Films that contain oxygen, band gap, mean nearest-neighbour distance and ionisation energy

I calculated the band gap, mean nearest-neighbour distance and ionisation energy of 13 films that contain oxygen with PBE, using the unnamed code, and collected the results in the table below.

```json
[
  {"crystal": "La2ScFeO6(11-20)", "crystal structure": "P-6m2", "film": "7.6 Å", "band gap (eV)": 0.3, "mean nearest-neighbour distance (Å)": 2.02, "ionisation energy (eV)": 3.203},
  {"crystal": "LaAgSO(100)", "crystal structure": "P4/nmm", "film": "12.3 Å", "band gap (eV)": 1.1, "mean nearest-neighbour distance (Å)": 2.45, "ionisation energy (eV)": 4.030},
  {"crystal": "ZnHgO2(11-20)", "crystal structure": "P3m1", "film": "5.1 Å", "band gap (eV)": 1.5, "mean nearest-neighbour distance (Å)": 1.92, "ionisation energy (eV)": 6.075},
  {"crystal": "ZrGeO4(010)", "crystal structure": "Cmmm", "film": "6.8 Å", "band gap (eV)": 1.8, "mean nearest-neighbour distance (Å)": 1.93, "ionisation energy (eV)": 7.451},
  {"crystal": "ScInO3(11-20)", "crystal structure": "R3c", "film": "8.2 Å", "band gap (eV)": 2.0, "mean nearest-neighbour distance (Å)": 2.06, "ionisation energy (eV)": 6.546},
  {"crystal": "ZrO2(010)", "crystal structure": "P2_1/c", "film": "7.9 Å", "band gap (eV)": 2.0, "mean nearest-neighbour distance (Å)": 2.03, "ionisation energy (eV)": 3.723},
  {"crystal": "SiGeO4(100)", "crystal structure": "Cmmm", "film": "12.3 Å", "band gap (eV)": 2.6, "mean nearest-neighbour distance (Å)": 1.78, "ionisation energy (eV)": 8.011},
  {"crystal": "V2Tl4O7(10-10)", "crystal structure": "P-3m1", "film": "5.3 Å", "band gap (eV)": 2.6, "mean nearest-neighbour distance (Å)": 1.97, "ionisation energy (eV)": 5.794},
  {"crystal": "SrCaTi2O6(100)", "crystal structure": "I-42m", "film": "10.9 Å", "band gap (eV)": 2.6, "mean nearest-neighbour distance (Å)": 1.99, "ionisation energy (eV)": 6.192},
  {"crystal": "TiO2(001)", "crystal structure": "P2_1/c", "film": "10.0 Å", "band gap (eV)": 2.7, "mean nearest-neighbour distance (Å)": 1.84, "ionisation energy (eV)": 7.618},
  {"crystal": "KLaHf2O6(100)", "crystal structure": "Imm2", "film": "5.9 Å", "band gap (eV)": 3.4, "mean nearest-neighbour distance (Å)": 2.09, "ionisation energy (eV)": 5.260},
  {"crystal": "HfO2(100)", "crystal structure": "P4_2/nmc", "film": "3.6 Å", "band gap (eV)": 4.0, "mean nearest-neighbour distance (Å)": 1.99, "ionisation energy (eV)": 6.229},
  {"crystal": "Al2O3(100)", "crystal structure": "C2/m", "film": "5.8 Å", "band gap (eV)": 4.2, "mean nearest-neighbour distance (Å)": 1.80, "ionisation energy (eV)": 6.973}
]
```

In this table LaAgSO(100) reaches the largest mean nearest-neighbour distance, 2.45 Å, while SiGeO4(100) has the smallest mean nearest-neighbour distance, 1.78 Å. I see a tendency for crystals with a larger mean nearest-neighbour distance to have a lower ionisation energy, with some exceptions. ScInO3(11-20) has a larger mean nearest-neighbour distance than V2Tl4O7(10-10) (2.06 Å against 1.97 Å), yet its ionisation energy is higher (6.546 eV against 5.794 eV).